# Density, shear modulus and mean nearest-neighbour distance computed for a set of crystals of four elements

Using Stillinger-Weber in LAMMPS, we computed the density, shear modulus and mean nearest-neighbour distance of 12 crystals of four elements. The table summarizes these results.

| crystal | density (g/cm³) | shear modulus (GPa) | mean nearest-neighbour distance (Å) |
|---|---|---|---|
| Zn5CdSeS5 (P3m1) | 4.45 | 32 | 2.3642 |
| Zn3CdSe2S2 (Fmm2) | 4.88 | 36 | 2.4122 |
| Zn7HgSe4S4 (Pm) | 5.19 | 32 | 2.3949 |
| Cd6Te2Se3S (Cm) | 5.69 | 27 | 2.6166 |
| ZnCd2Te2Se (Imm2) | 5.77 | 23 | 2.6523 |
| Zn3HgTe2Se2 (Pm) | 6.31 | 26 | 2.5360 |
| Zn2CdHgTe4 (Cm) | 6.40 | 19 | 2.6790 |
| ZnHg2SeS2 (P1) | 6.95 | 25 | 2.4408 |
| Zn2CdHg3Te6 (Cm) | 6.99 | 17 | 2.7074 |
| ZnCdHg4Se6 (Cm) | 7.42 | 22 | 2.5574 |
| Hg4Te2SeS (P-42m) | 8.09 | 17 | 2.6294 |
| Hg4TeSe2S (Cm) | 8.13 | 18 | 2.6085 |

Crystals with a higher shear modulus tend to have a lower density. The trend is not strict. Hg4TeSe2S and Zn2CdHg3Te6 form an exception. Hg4TeSe2S leads in shear modulus, with 18 GPa against 17 GPa. Its density is higher nonetheless, with 8.13 g/cm³ against 6.99 g/cm³. Hg4TeSe2S has the highest density in the table, at 8.13 g/cm³. Zn5CdSeS5 has the lowest, at 4.45 g/cm³. We separate the 8 crystals that contain mercury from the rest. Their mean density is 6.94 g/cm³, against 5.20 g/cm³ for the others.